## The defect formation energy and maximum atomic spin moment of point defects in crystals that contain titanium

For 10 point defects in crystals that contain titanium, the defect formation energy and maximum atomic spin moment were computed with PBE in Quantum ESPRESSO 7.5, and the results appear in the table.

```
crystal    crystal structure                                      defect  defect formation energy (eV)  max. spin moment of an atom (μB)
Ba2TiPbO6               P4mm                Ba vacancy, cell of 29 atoms                          8.55                               0.2
ZrHf2TiO8               Pmm2  Hf vacancy (site 1 of 2), cell of 23 atoms                         17.70                               0.6
LiTiFeO4                Imm2         Ti-on-Fe antisite, cell of 28 atoms                         -4.84                               3.5
Ba2HfTiO6               Amm2                Ba vacancy, cell of 29 atoms                          8.47                               0.2
ZrTiO4                  Pnc2                Zr vacancy, cell of 23 atoms                         15.96                               0.6
HfTiO4                Pmn2_1                Hf vacancy, cell of 23 atoms                         16.54                               0.8
ZrTiVN3                 P3m1          Zr-on-V antisite, cell of 24 atoms                         -1.18                               0.1
Ti2MnNiO6                 R3         Ni-on-Mn antisite, cell of 40 atoms                          1.88                               3.8
TiSiO4                    P2  Ti vacancy (site 2 of 3), cell of 35 atoms                         14.71                               0.3
Ti4Cr2CN               P-3m1                 C vacancy, cell of 31 atoms                          1.81                               2.2
```

There was no obvious pattern connecting the maximum atomic spin moment to the defect formation energy in this set. The defects were neutral, and their energies referred to atoms exchanged with the pure elements.